The following table gives calculated volume per atom and density of states near the Fermi level for 6 crystals that contain titanium. The calculations used vdW-DF3-opt1 and were carried out with Quantum ESPRESSO 7.5. Mean atomic masses are included for reference. They follow from the formula of each crystal.

\begin{tabular}{lrrrr}
\hline
crystal & structure & volume per atom (Å³) & DOS within 0.2 eV of the Fermi level (states/eV per atom) & mean atomic mass (u) \\
\hline
TiTe2 & P6\_3/mmc & 27.050 & 0.5 & 101.02 \\
TiTe2 & CdI2 type & 26.113 & 0.5 & 101.02 \\
Ti3In & P4/mmm & 17.664 & 1.7 & 64.61 \\
Ti3Sn & Cu3Au type & 17.430 & 1.5 & 65.58 \\
TiSi2 & Fddd & 14.022 & 0.4 & 34.68 \\
Ti2Nb4C3 & P-3m1 & 13.497 & 0.9 & 55.93 \\
\hline
\end{tabular}

TiTe2 (P6_3/mmc) shows the largest volume per atom in the set, 27.050 Å³, while Ti2Nb4C3 shows the smallest, 13.497 Å³. As a tendency, the volume per atom is larger for crystals whose mean atomic mass is higher. Ti3Sn and Ti3In run against the tendency: with a mean atomic mass of 65.58 u against 64.61 u, Ti3Sn has the higher mean atomic mass, whereas its volume per atom, 17.430 Å³ against 17.664 Å³, is smaller.